# Current results on density, formation energy and mean nearest-neighbour distance for crystals of space group Pm-3m

I have now computed density, formation energy and mean nearest-neighbour distance for 7 crystals of space group Pm-3m with vdW-DF-cx, running SIESTA 5.4.2, and the results are collected in the following table. Unlike the other columns, the mean atomic mass needs no calculation beyond the formula.

```
crystal,density (g/cm³),formation energy (eV/atom),mean nearest-neighbour distance (Å),mean atomic mass (u)
Sr3PbO,5.98,-1.717,2.777,97
Ca3TlN,4.82,-0.879,2.645,68
Ca3BiN,4.97,-1.305,2.631,69
Ca3SbN,3.80,-1.376,2.610,51
Ni3PtSi8,5.81,-0.346,2.383,50
HfTa3C4,14.12,-0.837,2.244,96
NaLi3H4,0.99,-0.393,2.156,6
```

I see a general tendency for a higher mean atomic mass to go with a higher density. The trend fails for Ca3TlN and Ni3PtSi8. Ca3TlN leads in mean atomic mass, 68 u to 50 u, and yet its density of 4.82 g/cm³ is lower than the 5.81 g/cm³ of Ni3PtSi8. Although the atoms of Ca3TlN are heavier on average than those of Ni3PtSi8, Ca3TlN has the lower density. This is because its volume per atom is 23.32 Å³, against 14.19 Å³ for Ni3PtSi8, and density is mean atomic mass over volume per atom. HfTa3C4 comes out with the highest density in the table, 14.12 g/cm³, while the lowest density, 0.99 g/cm³, belongs to NaLi3H4.